## Crystals of space group P6_3/mmc: mean nearest-neighbour distance and density

The table covers 8 crystals of space group P6_3/mmc. Its columns give the mean nearest-neighbour distance and density, computed with r2SCAN+rVV10 in the unnamed plane-wave code.

```json
[
  {"crystal": "MgCN2", "mean nearest-neighbour distance (Å)": 1.4648, "density (g/cm³)": 2.48},
  {"crystal": "MgSc2N", "mean nearest-neighbour distance (Å)": 2.4701, "density (g/cm³)": 3.00},
  {"crystal": "BaNiS3", "mean nearest-neighbour distance (Å)": 2.4785, "density (g/cm³)": 4.57},
  {"crystal": "MoS2", "mean nearest-neighbour distance (Å)": 2.4034, "density (g/cm³)": 4.90},
  {"crystal": "Ti2InN", "mean nearest-neighbour distance (Å)": 2.3089, "density (g/cm³)": 6.57},
  {"crystal": "MoSe2", "mean nearest-neighbour distance (Å)": 2.5276, "density (g/cm³)": 6.80},
  {"crystal": "MoTe2", "mean nearest-neighbour distance (Å)": 2.7207, "density (g/cm³)": 7.57},
  {"crystal": "NbRu3", "mean nearest-neighbour distance (Å)": 2.6942, "density (g/cm³)": 11.41}
]
```

The density ranges from 2.48 g/cm³ for MgCN2 to 11.41 g/cm³ for NbRu3. Crystals with a larger mean nearest-neighbour distance tend to have a higher density as well. The rule is not strict. Compare MgSc2N and Ti2InN. MgSc2N has the larger mean nearest-neighbour distance, 2.4701 Å against 2.3089 Å. But its density, 3.00 g/cm³, is lower than the 6.57 g/cm³ of Ti2InN. A near match in mean nearest-neighbour distance (2.7207 Å for MoTe2, 2.6942 Å for NbRu3) does not mean a near match in density. Here it is 7.57 g/cm³ against 11.41 g/cm³.